Below you'll find Young's modulus and transverse speed of sound for 12 crystals that contain copper. These are calculated values (PET-OMat-S, run in UPET).

```json
[
  {"crystal": "CoNi2Cu", "structure": "P3m1", "Young's modulus (GPa)": 199.60, "transverse speed of sound (km/s)": 2.893},
  {"crystal": "CoNi5CuPt", "structure": "I2_12_12_1", "Young's modulus (GPa)": 216.14, "transverse speed of sound (km/s)": 2.738},
  {"crystal": "NiCu", "structure": "P4/mmm", "Young's modulus (GPa)": 180.04, "transverse speed of sound (km/s)": 2.730},
  {"crystal": "Zn2InCuS4", "structure": "I-42m", "Young's modulus (GPa)": 78.11, "transverse speed of sound (km/s)": 2.625},
  {"crystal": "MnCuTeSe", "structure": "R3m", "Young's modulus (GPa)": 66.25, "transverse speed of sound (km/s)": 1.923},
  {"crystal": "MnInNiCu", "structure": "P4/mmm", "Young's modulus (GPa)": 79.08, "transverse speed of sound (km/s)": 1.831},
  {"crystal": "InCuSe2", "structure": "C2/m", "Young's modulus (GPa)": 52.80, "transverse speed of sound (km/s)": 1.737},
  {"crystal": "CdNi2Cu2Ge", "structure": "P-6m2", "Young's modulus (GPa)": 68.57, "transverse speed of sound (km/s)": 1.655},
  {"crystal": "Cu2SbBr", "structure": "R-3m", "Young's modulus (GPa)": 49.70, "transverse speed of sound (km/s)": 1.633},
  {"crystal": "TaCu", "structure": "R-3m", "Young's modulus (GPa)": 79.64, "transverse speed of sound (km/s)": 1.468},
  {"crystal": "AlCuRu", "structure": "half-Heusler", "Young's modulus (GPa)": 30.15, "transverse speed of sound (km/s)": 1.214},
  {"crystal": "InCuAu2Sn4", "structure": "P2/m", "Young's modulus (GPa)": 27.49, "transverse speed of sound (km/s)": 1.043}
]
```

Crystals with a higher transverse speed of sound mostly have a higher Young's modulus as well, though not in every case. One exception is MnCuTeSe compared with TaCu: the transverse speed of sound of MnCuTeSe is higher (1.923 km/s against 1.468 km/s), but its Young's modulus is lower, at 66.25 GPa against 79.64 GPa. At the top end for transverse speed of sound is CoNi2Cu with 2.893 km/s. At the bottom is InCuAu2Sn4 with 1.043 km/s. Split the table by whether the crystals contain nickel: the 5 that do average 2.369 km/s in transverse speed of sound, the others 1.663 km/s.